Calculated values of mean nearest-neighbour distance and density are given for 10 crystals of space group R-3m that contain nitrogen. The calculations used MACE-MPA-0 in MACE 0.3.16. The mean atomic mass is fixed by the formula and does not depend on the calculations.

```
crystal   mean nearest-neighbour distance (Å)  density (g/cm³)  mean atomic mass (u)
Si5GeN8                                  1.83            4.413                 23.22
GaAl3N4                                  2.05            4.944                 25.84
Ti5C2N3                                  2.12            5.157                 30.54
Zr5C2N3                                  2.31            6.919                 52.22
Cr3GeN                                   2.05            7.378                 48.52
Zr2Nb3N5                                 2.25            7.683                 53.12
TiMo3N4                                  2.15            7.927                 48.97
Hf2Ti3N5                                 2.17            9.050                 57.06
ZrHfN2                                   2.26           10.345                 74.43
Hf5C2N3                                  2.27           13.354                 95.85
```

Of all the entries, Zr5C2N3 has the largest mean nearest-neighbour distance, at 2.31 Å. The smallest mean nearest-neighbour distance, 1.83 Å, is found for Si5GeN8. On the whole, the mean nearest-neighbour distance rises with the mean atomic mass.

Hf2Ti3N5 and Zr5C2N3 run against this: Hf2Ti3N5 has the higher mean atomic mass (57.06 u against 52.22 u), yet its mean nearest-neighbour distance is smaller, 2.17 Å against 2.31 Å. With one element replaced by the next one down its group each time, the mean nearest-neighbour distance changes direction along the way: Ti5C2N3 2.12 Å, Zr5C2N3 2.31 Å, Hf5C2N3 2.27 Å.